Elastic constant C12, elastic constant C44 and elastic constant C13 computed for a set of crystals that contain nitrogen

This table gives computed elastic constant C12, elastic constant C44 and elastic constant C13 for 19 crystals that contain nitrogen. The calculations used PET-MAD-S 1.6 as implemented in UPET.

| crystal | C12 (GPa) | C44 (GPa) | C13 (GPa) |
|---|---|---|---|
| Ga5InAs2N4 (P3m1) | 88 | 1 | 26 |
| H4NF (P6_3mc) | 31 | 4 | 27 |
| Li2GeN2 (I4/mmm) | 14 | 6 | 33 |
| SrInN (P4_2/mmc) | 57 | 34 | 37 |
| Al2Ga4In6As9N3 (P3m1) | 179 | 24 | 40 |
| ScAlIn4As4N2 (P3m1) | 52 | 20 | 53 |
| AlGa4As3N2 (R3m) | 63 | 48 | 54 |
| Y2In5N7 (R-3m) | 107 | 83 | 87 |
| LaAlInN3 (P3m1) | 141 | 54 | 92 |
| AlInB2N4 (R3m) | 255 | 75 | 103 |
| ZrHfN2F2 (P-4m2) | 243 | 37 | 107 |
| ZrHfSiN (R3m) | 96 | 88 | 110 |
| TiAlN2 (R3m) | 118 | 90 | 112 |
| TaN (NiAs type) | 220 | 192 | 124 |
| HfWN2 (P-6m2) | 226 | 176 | 132 |
| TiNb2MoN4 (P3m1) | 129 | 199 | 138 |
| ZrMoCN (R3m) | 196 | 146 | 182 |
| HfW2MoN4 (P-3m1) | 201 | 253 | 206 |
| ZrMoN2 (P-3m1) | 130 | 201 | 223 |

In most cases, the crystals with a higher elastic constant C13 also have a higher elastic constant C44. ZrHfN2F2 and Y2In5N7 run against this trend. ZrHfN2F2 has the higher elastic constant C13 (107 GPa against 87 GPa). Yet its elastic constant C44 is lower (37 GPa against 83 GPa). At 253 GPa, HfW2MoN4 shows the highest elastic constant C44 of the set. Ga5InAs2N4 shows the lowest, with 1 GPa.